For 13 crystals that contain mercury, the mean nearest-neighbour distance and extinction coefficient at 193 nm below were computed with PBEsol using VASP 6.6.1.

| crystal | mean nearest-neighbour distance (Å) | extinction coefficient at 193 nm |
|---|---|---|
| Mg5HgO6 (P-6m2) | 2.064 | 0.600 |
| HgS (rock salt) | 2.732 | 1.476 |
| CdHg3S4 (Pm-3m) | 2.726 | 1.615 |
| Cu2HgGeS4 (I-42m) | 2.300 | 1.676 |
| Mg5HgSe2S4 (P3m1) | 2.474 | 1.700 |
| CdHgS2 (P4/mmm) | 2.718 | 1.758 |
| Ag2HgSnSe2S2 (Cm) | 2.500 | 1.812 |
| Ag2HgSnSe2S2 (Amm2) | 2.506 | 1.821 |
| Cd3HgS4 (Pm-3m) | 2.711 | 1.861 |
| HgSiSe (P2_1/m) | 2.565 | 1.874 |
| Zn3Hg2TeS4 (R3m) | 2.405 | 1.877 |
| Mg2HgAs2 (P3m1) | 2.721 | 2.218 |
| Mg4ZnHgAs4 (P3m1) | 2.668 | 2.369 |

The extinction coefficient at 193 nm is highest for Mg4ZnHgAs4, at 2.369, and lowest for Mg5HgO6, at 0.600. In this table, mean nearest-neighbour distance and extinction coefficient at 193 nm show no clear relation.